**Data for crystals of space group P6_3/m: calculated lattice parameter c and Young's modulus**

We calculated the lattice parameter c and Young's modulus of 10 crystals of space group P6_3/m with PBEsol. The calculations were run in the unnamed code, and the results are collected in the table below.

| crystal | c (Å) | Young's modulus (GPa) |
|---|---|---|
| Sn3P4 | 4.067 | 33.98 |
| BaMo3Te3 | 4.559 | 81.55 |
| Si3As3N | 3.832 | 84.12 |
| Sn3N4 | 3.436 | 86.27 |
| Nb3Te4 | 3.594 | 108.38 |
| Nb3Se4 | 3.429 | 126.14 |
| Nb3S4 | 3.344 | 140.18 |
| Ti4Al3 | 4.489 | 170.11 |
| Ge3N4 | 3.085 | 209.32 |
| Si3N4 | 2.910 | 304.31 |

Of the crystals listed, Si3N4 has the highest Young's modulus, at 304.31 GPa, and Sn3P4 has the lowest Young's modulus, at 33.98 GPa. As a rule, crystals with a larger lattice parameter c have a lower Young's modulus, though the tendency is not strict. Compare Ti4Al3 with Sn3N4: the lattice parameter c of Ti4Al3 is larger (4.489 Å against 3.436 Å), while its Young's modulus is higher (170.11 GPa against 86.27 GPa). This runs against the tendency.